# Calculated defect formation energy and outward shift of the neighbours of point defects in crystals that contain copper

Using the unnamed code at the LDA level, we obtained the defect formation energy and outward shift of the neighbours of 9 point defects in crystals that contain copper, as listed below.

| crystal | crystal structure | defect | defect formation energy (eV) | mean outward shift of neighbours (Å) |
|---|---|---|---|---|
| AlGaCu2Se4 | I-4 | Al vacancy, cell of 39 atoms | 3.16 | -0.193 |
| GaCuGe2O6 | R3 | Ge vacancy (site 1 of 2), cell of 39 atoms | 2.78 | 0.112 |
| ZnCu2GeSe4 | I-4 | Ge vacancy, cell of 31 atoms | 2.28 | -0.177 |
| Cu3AuSn4 | C2 | Sn-on-Au antisite, cell of 32 atoms | 1.37 | 0.095 |
| Cu4Pt | R-3m | Cu vacancy (next to 9 Cu and 3 Pt), cell of 34 atoms | 1.27 | -0.018 |
| Mg6CuSb | Amm2 | Cu-on-Sb antisite, cell of 32 atoms | 1.04 | -0.186 |
| Cr2CuSe4 | spinel | Cu vacancy, cell of 27 atoms | 0.59 | -0.108 |
| Cu3Au3Sn2 | Amm2 | Au-on-Cu antisite (11-fold site), cell of 32 atoms | -0.15 | 0.076 |
| Cu3Au4PdSn4 | C2/m | Pd-on-Cu antisite (site 1 of 3), cell of 36 atoms | -0.72 | 0.030 |

- Of all entries, the Al vacancy in AlGaCu2Se4 has the highest defect formation energy (3.16 eV) and the Pd-on-Cu antisite in Cu3Au4PdSn4 the lowest (-0.72 eV).
- Within this set, the outward shift of the neighbours shows no evident dependence on the defect formation energy.
- Averaged over the 3 crystals that contain tin, the defect formation energy is 0.17 eV. The remaining ones average 1.85 eV.

Defect energies are reported for neutral defects, with atoms exchanged with the pure elements.